Calculations with PET-OMat-S in UPET 0.3.1 gave the elastic constant C13 and bulk modulus shown here. The table contains 12 crystals of space group P4/mmm that contain platinum.

| crystal | C13 (GPa) | bulk modulus (GPa) |
|---|---|---|
| LiPdPt6 | 161.2 | 202 |
| Al4Co2NiPt | 158.4 | 172 |
| Fe5Ni2Pt3 | 144.0 | 183 |
| FeCoNi5Pt | 142.8 | 181 |
| Zn2AlPt3 | 141.1 | 171 |
| Mn5Ni2Pt3 | 136.5 | 147 |
| Ti2AuPt | 123.7 | 154 |
| Fe5Pd4Pt | 119.0 | 149 |
| CrFePt2 | 118.1 | 165 |
| Al3Cu2Pt | 117.8 | 133 |
| Sr2MnPtO6 | 94.5 | 126 |
| LaGa5Pt | 46.7 | 73 |

- The largest value of the bulk modulus is 202 GPa, for LiPdPt6. The smallest is 73 GPa, for LaGa5Pt.
- The elastic constant C13 mostly rises with the bulk modulus. Crystals with a higher bulk modulus usually show a higher elastic constant C13.
- CrFePt2 and Mn5Ni2Pt3 form an exception. The bulk modulus of CrFePt2 is 165 GPa, against 147 GPa for Mn5Ni2Pt3. The elastic constant C13 of CrFePt2 is 118.1 GPa, which is lower than the 136.5 GPa of Mn5Ni2Pt3.